The table lists the distance to the site's neighbours and change in volume per atom of 6 bismuth-doped crystals, calculated with PBE in the unnamed plane-wave code.

```
crystal     crystal structure                                                               defect  mean distance to neighbours (Å)  change in volume (%)
Sn3Te2S                 P-3m1                                           Bi-doped, cell of 24 atoms                            3.198                 0.952
SnPb3TeSe3                 Cm                                           Bi-doped, cell of 32 atoms                            3.180                 0.657
CsCaCl3                  Cmmm  Bi-doped, −1.5% biaxial strain in the (110) plane, cell of 30 atoms                            2.885                 3.120
Si3Ge3Sn2                  Cm                                           Bi-doped, cell of 32 atoms                            2.756                 1.346
SiGe6                    C2/m                                           Bi-doped, cell of 28 atoms                            2.737                 3.888
Si4GeC5                   R3m                                           Bi-doped, cell of 40 atoms                            2.178                 3.363
```

Of all entries, Bi-doped Sn3Te2S has the largest distance to the site's neighbours, at 3.198 Å, and Bi-doped Si4GeC5 the smallest, at 2.178 Å. Crystals with a larger change in volume per atom tend to have a smaller distance to the site's neighbours.

An exception to this tendency is Bi-doped Sn3Te2S: its change in volume per atom is larger than that of Bi-doped SnPb3TeSe3 (0.952 % against 0.657 %), yet its distance to the site's neighbours is larger (3.198 Å against 3.180 Å). A mean distance to the site's neighbours of 2.557 Å is obtained for the 3 crystals that contain germanium, compared with 3.088 Å for the others.